### Distance to the site's neighbours, substitution energy and change in volume per atom for a set of chlorine-doped crystals

This table gives the distance to the site's neighbours, substitution energy and change in volume per atom for 18 chlorine-doped crystals. The values come from calculations with r2SCAN+D3(BJ), done in the unnamed code.

<table>
<tr><th>crystal</th><th>crystal structure</th><th>defect</th><th>mean distance to neighbours (Å)</th><th>substitution energy (eV)</th><th>change in volume (%)</th></tr>
<tr><td>CaCu2O3</td><td>Pmmn</td><td>Cl-doped, cell of 48 atoms</td><td>2.13</td><td>2.0</td><td>2.344</td></tr>
<tr><td>AlMoB</td><td>Cmcm</td><td>Cl-doped, cell of 30 atoms</td><td>2.16</td><td>6.6</td><td>5.091</td></tr>
<tr><td>Al2O3</td><td>R-3c</td><td>Cl-doped, cell of 40 atoms</td><td>2.22</td><td>10.4</td><td>5.700</td></tr>
<tr><td>K2TaSbO6</td><td>Fm-3m</td><td>Cl-doped, cell of 40 atoms</td><td>2.30</td><td>5.4</td><td>5.304</td></tr>
<tr><td>CsOs2O6</td><td>Fd-3m</td><td>Cl-doped, cell of 36 atoms</td><td>2.43</td><td>0.9</td><td>2.395</td></tr>
<tr><td>TiPt3Se7S</td><td>Pm</td><td>Cl-doped, cell of 24 atoms</td><td>2.54</td><td>0.5</td><td>-0.471</td></tr>
<tr><td>NbS2</td><td>P6_3/mmc</td><td>Cl-doped, cell of 24 atoms</td><td>2.58</td><td>-0.9</td><td>0.613</td></tr>
<tr><td>NbSe2</td><td>P6_3/mmc</td><td>Cl-doped, cell of 24 atoms</td><td>2.61</td><td>-1.2</td><td>-0.408</td></tr>
<tr><td>Hf2TeSeS2</td><td>P3m1</td><td>Cl-doped, cell of 24 atoms</td><td>2.64</td><td>-1.3</td><td>-1.756</td></tr>
<tr><td>TaSe2</td><td>P6_3/mmc</td><td>Cl-doped, cell of 36 atoms</td><td>2.65</td><td>-0.7</td><td>0.240</td></tr>
<tr><td>Hf2SeS3</td><td>P3m1</td><td>Cl-doped, cell of 24 atoms</td><td>2.66</td><td>0.1</td><td>-0.378</td></tr>
<tr><td>HfS2</td><td>CdI2 type</td><td>Cl-doped, cell of 27 atoms</td><td>2.68</td><td>0.0</td><td>-0.221</td></tr>
<tr><td>HfSe2</td><td>CdI2 type</td><td>Cl-doped, cell of 27 atoms</td><td>2.69</td><td>-0.4</td><td>-0.750</td></tr>
<tr><td>HfSn2SeS5</td><td>P3m1</td><td>Cl-doped, cell of 36 atoms</td><td>2.74</td><td>-0.6</td><td>0.027</td></tr>
<tr><td>Bi4Se3</td><td>R-3m</td><td>Cl-doped, cell of 28 atoms</td><td>2.94</td><td>-0.1</td><td>0.636</td></tr>
<tr><td>InSb3Te6</td><td>R3m</td><td>Cl-doped, cell of 40 atoms</td><td>2.97</td><td>-0.5</td><td>0.087</td></tr>
<tr><td>BiSb3Te5Se</td><td>R3m</td><td>Cl-doped, cell of 40 atoms</td><td>2.98</td><td>-0.2</td><td>0.717</td></tr>
<tr><td>Bi2Se3</td><td>R-3m</td><td>Cl-doped, cell of 35 atoms</td><td>3.16</td><td>-0.2</td><td>0.747</td></tr>
</table>

The table shows a link between the two properties. A larger change in volume per atom mostly comes with a higher substitution energy. Compare Cl-doped NbS2 with Cl-doped TiPt3Se7S. The change in volume per atom is larger for Cl-doped NbS2 (0.613 %) than for Cl-doped TiPt3Se7S (-0.471 %). Still, the substitution energy of Cl-doped NbS2 is lower, at -0.9 eV against 0.5 eV. Cl-doped TaSe2 and Cl-doped Hf2SeS3 also depart from the trend. With 0.240 %, Cl-doped TaSe2 has a larger change in volume per atom than Cl-doped Hf2SeS3, which has -0.378 %. The substitution energy of Cl-doped TaSe2 (-0.7 eV) is still lower than the substitution energy of Cl-doped Hf2SeS3 (0.1 eV). The 4 crystals that contain oxygen have a mean change in volume per atom of 3.936 %. For the others, the mean is 0.298 %. Each defect is neutral. Its energy is given for atoms exchanged with the pure elements.